### Crystals that contain oxygen, calculated mean nearest-neighbour distance and density

This table holds calculated mean nearest-neighbour distance and density for 17 crystals that contain oxygen. The method is SevenNet-0, and the program is SevenNet.

```
crystal     structure  mean nearest-neighbour distance (Å)  density (g/cm³)
BaTiB2O6          R-3                                 1.58             4.03
HgSO4           F-43m                                 1.61             3.05
Ga3PO7            R3m                                 1.73             4.63
NbInGe2O6        Amm2                                 1.94             5.02
LiNbZnO4       P4_122                                 1.96             4.70
Ga2O3            Cmcm                                 1.97             6.47
TiIrO4          I-4m2                                 1.99             6.87
TaRuO4           Pmmm                                 2.00             8.33
TaNb3O8          P2/m                                 2.01             6.66
Ti4Pb2O9F2       C2/m                                 2.01             5.96
NbVSn2O8         Immm                                 2.02             5.82
SrRu2PbO6        P4mm                                 2.12             7.68
Lu2Zr2O7        Fd-3m                                 2.14             7.48
KHf2AlO6       P4/mmm                                 2.18             6.44
NbSO             Cmmm                                 2.20             4.95
BaSrHf2O6       I-42m                                 2.23             7.82
Ce2BiO2        I4/mmm                                 2.58             8.14
```

As density rises, mean nearest-neighbour distance mostly rises too. Against this tendency, the density of TiIrO4 exceeds that of NbSO (6.87 g/cm³ against 4.95 g/cm³), while its mean nearest-neighbour distance is smaller: 1.99 Å against 2.20 Å. Of all entries, TaRuO4 has the highest density (8.33 g/cm³) and HgSO4 the lowest (3.05 g/cm³).